**Results for crystals of space group Fm-3m that contain oxygen: density, lattice parameter a and minimum direct gap**

Listed below are 9 crystals of space group Fm-3m that contain oxygen together with their density, lattice parameter a and minimum direct gap, as calculated with PBEsol using CP2K.

| crystal | density (g/cm³) | a (Å) | minimum direct gap (eV) |
|---|---|---|---|
| Sr2MgSO6 | 4.99 | 7.5817 | 1.7 |
| KLaTi2O6 | 5.20 | 7.7866 | 1.7 |
| ZrTiSn2O6 | 5.97 | 8.0701 | 1.7 |
| K2TaSbO6 | 6.18 | 8.0041 | 1.9 |
| NaLaHf2O6 | 7.66 | 8.1077 | 3.1 |
| Ba2TaInO6 | 7.71 | 8.3109 | 4.1 |
| Ba2TaBiO6 | 7.88 | 8.6229 | 2.7 |
| ZrTiPb2O6 | 8.09 | 8.1085 | 2.3 |
| TiSiPb2O6 | 8.67 | 7.6600 | 1.7 |

The lattice parameter a and the minimum direct gap tend to rise together: where the lattice parameter a is larger, the minimum direct gap is mostly larger too. One counterexample is ZrTiSn2O6, whose lattice parameter a of 8.0701 Å is larger than that of K2TaSbO6 (8.0041 Å). Its minimum direct gap of 1.7 eV is nevertheless smaller than the 1.9 eV found for K2TaSbO6. Although the lattice parameter a of ZrTiSn2O6 (8.0701 Å) is close to that of NaLaHf2O6 (8.1077 Å), their minimum direct gap differs clearly: 1.7 eV against 3.1 eV.